**Calculated band gaps for crystals of space group I4/mcm**

This table holds calculated band gaps for 18 crystals of space group I4/mcm. The method was PBEsol, and the program was ABINIT. The mean atomic mass column follows directly from each formula.

```
crystal  band gap (eV)  mean atomic mass (u)
InTlTe2           0.15                 143.6
Hf2Ge             0.00                 143.2
Ta2Co             0.00                 140.3
Ta2Si             0.00                 130.0
Hf2Si             0.00                 128.4
Ta2Be             0.00                 123.6
AlTlSe2           0.34                  97.3
Mo5SiB2           0.00                  66.2
Ba3GeO5           2.85                  62.7
Ba3SiO5           3.40                  57.8
KAuF4             2.42                  52.0
LaGaO3            3.47                  51.3
KAgF4             1.81                  37.2
SrTiO3            1.99                  36.7
YAlO3             3.65                  32.8
KBrF4             3.20                  32.5
AlGaO3            0.56                  28.9
ScAlO3            2.76                  24.0
```

For the 7 crystals that contain oxygen, the band gap averages 2.67 eV. The remaining crystals average 0.72 eV. As a rule, though not in every case, the crystals with a higher mean atomic mass have a smaller band gap. The tendency fails for Ba3SiO5 and AlGaO3: mean atomic mass 57.8 u against 28.9 u, band gap 3.40 eV against 0.56 eV. The crystal with the higher mean atomic mass, Ba3SiO5, has the larger band gap.